Below are the density, elastic constant C44 and mean nearest-neighbour distance for 6 elemental crystals. All values are my own calculations, done with PBE+D4 in CP2K.

\begin{tabular}{lrrr}
\hline
crystal & density (g/cm³) & C44 (GPa) & mean nearest-neighbour distance (Å) \\
\hline
Na (bcc) & 1.02 & 6.37 & 3.652 \\
Sr (bcc) & 2.61 & 10.28 & 4.170 \\
Ba (bcc) & 3.63 & 9.99 & 4.338 \\
Se (P3\_121) & 5.40 & 40.57 & 2.463 \\
Te (P3\_221) & 6.48 & 50.50 & 2.935 \\
Te (P3\_121) & 6.48 & 49.11 & 2.936 \\
\hline
\end{tabular}

As a rule in this table, a higher density goes together with a higher elastic constant C44. I note Ba against Sr as an exception: the density is 3.63 g/cm³ vs. 2.61 g/cm³, so the density of Ba is higher, while its elastic constant C44, 9.99 GPa, is lower than the 10.28 GPa I get for Sr. I get the highest elastic constant C44 for Te (P3_221), at 50.50 GPa, and the lowest elastic constant C44 for Na, at 6.37 GPa.